The outward shift of the neighbours, defect formation energy, gap between filled and empty levels and maximum shift of a host atom of 11 point defects in crystals that contain oxygen were computed with the unnamed code, using r2SCAN, and are shown in the following table.

```
crystal    crystal structure                                      defect  mean outward shift of neighbours (Å)  defect formation energy (eV)  gap between filled and empty levels (eV)  max. shift of a host atom (Å)
Zn2SiO4                I-42d                Zn vacancy, cell of 27 atoms                                 0.109                          7.16                                      0.00                            0.1
Mg5ZnO6                   Cm  Mg vacancy (site 4 of 5), cell of 35 atoms                                 0.178                          8.75                                      0.00                            0.2
ScTaO4                  P2/c         Ta-on-Sc antisite, cell of 24 atoms                                -0.038                          4.89                                      0.02                            0.1
MnHO2                 P2_1/c                 H vacancy, cell of 31 atoms                                 0.186                          1.53                                      0.24                            0.3
YAlO3                    R32                 Y vacancy, cell of 39 atoms                                 0.189                         11.36                                      0.58                            0.8
Na3ClO                 Pm-3m                 O vacancy, cell of 39 atoms                                 0.056                          5.45                                      1.49                            0.1
SnO2                P4_2/nmc                 O vacancy, cell of 23 atoms                                -0.263                          0.88                                      1.67                            0.3
NaInW2O8                  P2   O vacancy (site 4 of 4), cell of 23 atoms                                -0.255                          5.45                                      2.24                            0.4
MgZnO2                 P-4m2         Mg-on-Zn antisite, cell of 64 atoms                                -0.012                         -2.38                                      2.60                            0.0
MnAl2O4               spinel                 O vacancy, cell of 55 atoms                                -0.072                          6.43                                      2.63                            0.3
Sc2GaInO6                 Cm  O vacancy (next to 2 Ga), cell of 29 atoms                                -0.348                          5.27                                      2.97                            0.4
```

Crystals with a larger outward shift of the neighbours mostly have a smaller gap between filled and empty levels. Compare the Y vacancy in YAlO3 with the Zn vacancy in Zn2SiO4. The outward shift of the neighbours of the Y vacancy in YAlO3 is larger (0.189 Å against 0.109 Å), while its gap between filled and empty levels is larger (0.58 eV against 0.00 eV), contrary to the tendency.